Selected crystals of four elements: calculated formation energy, minimum optical phonon frequency, effective hole mass and density

The table lists the formation energy, minimum optical phonon frequency, effective hole mass and density of 9 crystals of four elements, calculated with PBEsol in VASP.

```
crystal	formation energy (eV/atom)	min. optical phonon at Γ (cm⁻¹)	hole mass (mₑ)	density (g/cm³)
KAs4IO6 (P6/mmm)	-1.3621	40	0.820	4.204
Cs2Tl2BrCl5 (I4mm)	-1.3368	-29	0.544	4.478
GaB2PN2 (I-4m2)	-0.3961	220	0.329	4.361
PtSn3SeS7 (R3m)	-0.4308	62	0.860	5.144
TiSnPb2O6 (Fm-3m)	-1.9364	-141	0.524	8.793
Al2Ga2As3P (P-4m2)	-0.4005	70	0.193	4.205
Li3NbTe3Se (R3m)	-0.6927	27	0.993	3.615
ZrSn2PbO6 (Fm-3m)	-1.5988	-213	0.462	7.243
Al2Au2SeS3 (C2)	-0.5794	32	0.631	6.206
```

The table shows a broad positive relation between minimum optical phonon frequency and formation energy: a higher minimum optical phonon frequency usually accompanies a higher formation energy. An exception is KAs4IO6: its minimum optical phonon frequency is higher than that of Li3NbTe3Se (40 cm⁻¹ against 27 cm⁻¹), yet its formation energy is lower (−1.3621 eV/atom against −0.6927 eV/atom). Imaginary phonon frequencies are listed as negative numbers. Where such a value appears, the structure is unstable in this form. These results do not establish that every crystal listed can be made. Some of the crystals exist only on paper.